## Crystals that contain strontium: calculated longitudinal speed of sound, elastic constant C11 and mean nearest-neighbour distance

Listed below are 7 crystals that contain strontium together with their longitudinal speed of sound, elastic constant C11 and mean nearest-neighbour distance, as calculated with r2SCAN in VASP.

```json
[
  {"crystal": "SrB6 (Pm-3m)", "longitudinal speed of sound (km/s)": 9.530, "C11 (GPa)": 433, "mean nearest-neighbour distance (Å)": 1.9017},
  {"crystal": "SrAs2O6 (P-31m)", "longitudinal speed of sound (km/s)": 6.640, "C11 (GPa)": 300, "mean nearest-neighbour distance (Å)": 1.9162},
  {"crystal": "SrNi2O6 (P-31m)", "longitudinal speed of sound (km/s)": 6.023, "C11 (GPa)": 188, "mean nearest-neighbour distance (Å)": 1.9056},
  {"crystal": "SrCd2P2 (P-3m1)", "longitudinal speed of sound (km/s)": 4.606, "C11 (GPa)": 121, "mean nearest-neighbour distance (Å)": 2.7396},
  {"crystal": "SrSi2 (P4_332)", "longitudinal speed of sound (km/s)": 5.681, "C11 (GPa)": 90, "mean nearest-neighbour distance (Å)": 2.6827},
  {"crystal": "Sr2Si (antifluorite)", "longitudinal speed of sound (km/s)": 4.338, "C11 (GPa)": 70, "mean nearest-neighbour distance (Å)": 3.3041},
  {"crystal": "K5Sr2P3 (I4/mmm)", "longitudinal speed of sound (km/s)": 4.178, "C11 (GPa)": 41, "mean nearest-neighbour distance (Å)": 3.2948}
]
```

The elastic constant C11 spans a range from 41 GPa for K5Sr2P3 to 433 GPa for SrB6. There is a general tendency for the longitudinal speed of sound to be higher where the elastic constant C11 is higher. Compare SrCd2P2 with SrSi2. Although SrCd2P2 has the higher elastic constant C11 (121 GPa versus 90 GPa), its longitudinal speed of sound of 4.606 km/s is lower than that of SrSi2, which is 5.681 km/s.